# Distance to the site's neighbours and maximum gap near the Fermi level for point defects in crystals that contain germanium

We start from a table of 13 point defects in crystals that contain germanium. For each one it gives the distance to the site's neighbours and maximum gap near the Fermi level, as calculated with PBE in GPAW.

```
crystal	crystal structure	defect	mean distance to neighbours (Å)	max. gap near the Fermi level (eV)
Ge3N4	P6_3/m	C-doped, cell of 28 atoms	1.9238	0.81
GeO2	P3_221	16.7% In	2.0631	2.57
SiGe5	Imm2	20% B	2.1484	0.22
GeSnS2	–	25% Al, sheet	2.3388	0.41
SiGeO4	Cmmm	Cl-doped, cell of 24 atoms	2.3725	1.77
Si2GeC	I-42d	As-doped, cell of 32 atoms	2.4227	0.24
Si2Ge	Pm	6.25% Ga	2.4407	0.35
Si4Ge	Cm	25% Ga	2.4456	0.35
Ge2SeS	–	12.5% P, sheet	2.4700	0.94
TiPtGe	half-Heusler	Al-doped, cell of 24 atoms	2.5849	0.79
SiGeSe2S2	C2	Br-doped, cell of 36 atoms	2.6308	0.70
GeSe2	Fdd2	16.7% Sb	2.7316	0.69
GeTe	–	5.56% Sb, sheet	3.0077	0.68
```

Looking down the distance to the site's neighbours column, the largest value belongs to GeTe with 5.56% Sb (3.0077 Å) and the smallest to C-doped Ge3N4 (1.9238 Å). For this set, the distance to the site's neighbours and the maximum gap near the Fermi level appear to be unrelated. With distances to the site's neighbours of 2.3388 Å and 2.3725 Å, GeSnS2 with 25% Al and Cl-doped SiGeO4 are close in distance to the site's neighbours, but their maximum gaps near the Fermi level (0.41 eV and 1.77 eV) are not.